For each of 9 crystals that contain carbon, the table lists the estimated Vickers hardness, longitudinal speed of sound and transverse speed of sound. These are computed values, obtained with Tersoff as implemented in LAMMPS 22 Jul 2025.

```json
[
  {"crystal": "Si7C", "structure": "P-43m", "estimated Vickers hardness (GPa)": 10.68, "longitudinal speed of sound (km/s)": 9.2, "transverse speed of sound (km/s)": 5.25},
  {"crystal": "Si3C", "structure": "Imm2", "estimated Vickers hardness (GPa)": 13.54, "longitudinal speed of sound (km/s)": 9.8, "transverse speed of sound (km/s)": 5.71},
  {"crystal": "SiC", "structure": "zinc blende", "estimated Vickers hardness (GPa)": 27.39, "longitudinal speed of sound (km/s)": 12.0, "transverse speed of sound (km/s)": 7.51},
  {"crystal": "SiC", "structure": "R3m", "estimated Vickers hardness (GPa)": 27.49, "longitudinal speed of sound (km/s)": 12.1, "transverse speed of sound (km/s)": 7.53},
  {"crystal": "SiC", "structure": "P3m1", "estimated Vickers hardness (GPa)": 27.49, "longitudinal speed of sound (km/s)": 12.1, "transverse speed of sound (km/s)": 7.53},
  {"crystal": "SiC", "structure": "P6_3mc", "estimated Vickers hardness (GPa)": 27.54, "longitudinal speed of sound (km/s)": 12.1, "transverse speed of sound (km/s)": 7.53},
  {"crystal": "SiC", "structure": "wurtzite", "estimated Vickers hardness (GPa)": 27.64, "longitudinal speed of sound (km/s)": 12.1, "transverse speed of sound (km/s)": 7.55},
  {"crystal": "SiC7", "structure": "P-43m", "estimated Vickers hardness (GPa)": 54.23, "longitudinal speed of sound (km/s)": 15.5, "transverse speed of sound (km/s)": 10.19},
  {"crystal": "SiC3", "structure": "Imm2", "estimated Vickers hardness (GPa)": 66.17, "longitudinal speed of sound (km/s)": 19.4, "transverse speed of sound (km/s)": 11.77}
]
```

The highest estimated Vickers hardness in the table belongs to SiC3, at 66.17 GPa. The lowest belongs to Si7C, at 10.68 GPa. There is a tendency for the transverse speed of sound to be higher when the estimated Vickers hardness is higher.